Values of volume per atom and minimum direct gap for 10 crystals that contain germanium are given below. They were calculated with CP2K at the rev-vdW-DF2 level. Mean atomic masses are given from the formula and are not calculation results.

| crystal | structure | volume per atom (Å³) | minimum direct gap (eV) | mean atomic mass (u) |
|---|---|---|---|---|
| HfSiGe4N8 | C2/m | 10.627 | 0.855 | 43.51 |
| Ge3SnTe2Se2 | Pm | 28.151 | 0.580 | 93.72 |
| GeO2 | Pbcn | 9.587 | 1.207 | 34.88 |
| SiGe2 | P3m1 | 22.637 | 0.494 | 57.78 |
| Cs2GeSnBr2Cl4 | I4/mmm | 34.133 | 0.678 | 75.88 |
| Si3Ge | Imm2 | 21.125 | 0.709 | 39.22 |
| Ge2TeS | Cm | 25.031 | 0.800 | 76.23 |
| TiGeO3 | R-3 | 14.247 | 1.780 | 33.70 |
| ZrSiGe4N8 | C2/m | 10.744 | 0.635 | 37.28 |
| SiGe3C4 | P3m1 | 16.613 | 1.355 | 36.75 |

The mean atomic mass and the volume per atom tend to increase together in this table. Compare HfSiGe4N8 with SiGe3C4. The mean atomic mass is 43.51 u for HfSiGe4N8 and 36.75 u for SiGe3C4. The volume per atom is 10.627 Å³ for HfSiGe4N8 and 16.613 Å³ for SiGe3C4, so HfSiGe4N8 has the smaller volume per atom despite its higher mean atomic mass. Cs2GeSnBr2Cl4 and GeO2 mark the two ends of the volume per atom range. The value is 34.133 Å³ for Cs2GeSnBr2Cl4 and 9.587 Å³ for GeO2.